### Computed density, maximum zone-centre phonon frequency without LO shift and minimum optical phonon frequency across crystals that contain titanium

This table covers 9 crystals that contain titanium. It shows density, maximum zone-centre phonon frequency without LO shift and minimum optical phonon frequency. Each value is a SevenNet-l3i5 result from SevenNet.

```
crystal       structure  density (g/cm³)  max. phonon at Γ, no LO shift (cm⁻¹)  min. optical phonon at Γ (cm⁻¹)
TiNb2N3            C2/m             7.23                                 552.5                              −72
KScTi2O6           Pmm2             3.56                                 763.3                              −59
Hf3TiO8            Cmmm             9.35                                 683.0                             −242
TiSnS4               Pc             4.12                                 322.4                               63
Y2TiCoO6          Fm-3m             5.68                                 740.9                             −320
Ti2CdGeO6            R3             4.87                                 650.8                               93
TiAlCo     half-Heusler             4.40                                 345.1                              114
BaTi2SnO6        P4/mmm             5.82                                 658.2                             −231
Ti3SiC4           P-43m             3.61                                 734.0                              183
```

The highest density belongs to Hf3TiO8 (9.35 g/cm³). The lowest density belongs to KScTi2O6 (3.56 g/cm³). Density and minimum optical phonon frequency tend to move in opposite directions. Where the density is higher, the minimum optical phonon frequency is mostly lower. Take TiAlCo and KScTi2O6. TiAlCo has the higher density, 4.40 g/cm³ against 3.56 g/cm³. But its minimum optical phonon frequency is higher, 114 cm⁻¹ against −59 cm⁻¹. By density, KScTi2O6 and Ti3SiC4 are almost equal (3.56 g/cm³ and 3.61 g/cm³). By minimum optical phonon frequency, they are not: −59 cm⁻¹ against 183 cm⁻¹. A minus sign marks an imaginary phonon frequency in this table. Such a mode shows that the structure is not stable in this form.